## Computed density, volume per atom and formation energy of crystals of space group Pmmn

For 7 crystals of space group Pmmn, I calculated the density, volume per atom and formation energy with PET-OMAD-S in UPET 0.3.1, and the results are in the table below.

| crystal | density (g/cm³) | volume per atom (Å³) | formation energy (eV/atom) |
|---|---|---|---|
| Mg2CdWTe6 | 5.810 | 31.7 | -0.09 |
| HfNb3Si4 | 7.412 | 16.0 | -0.45 |
| ScInN2 | 6.579 | 11.8 | -0.94 |
| Nb2CN | 8.120 | 10.8 | -0.94 |
| ScGaN2 | 5.743 | 10.3 | -1.11 |
| Ti2CN | 5.285 | 9.6 | -1.50 |
| ScAlN2 | 4.240 | 9.8 | -1.66 |

Of all the crystals here, Nb2CN has the highest density (8.120 g/cm³) and ScAlN2 the lowest (4.240 g/cm³). There is a tendency for a higher formation energy to come with a higher density. Mg2CdWTe6 and Nb2CN go the other way. The formation energy is -0.09 eV/atom for Mg2CdWTe6 and -0.94 eV/atom for Nb2CN, so higher for Mg2CdWTe6, but the density of Mg2CdWTe6 is lower, 5.810 g/cm³ against 8.120 g/cm³. Taking the 3 crystals that contain scandium, the mean density is 5.521 g/cm³, against 6.657 g/cm³ for the rest.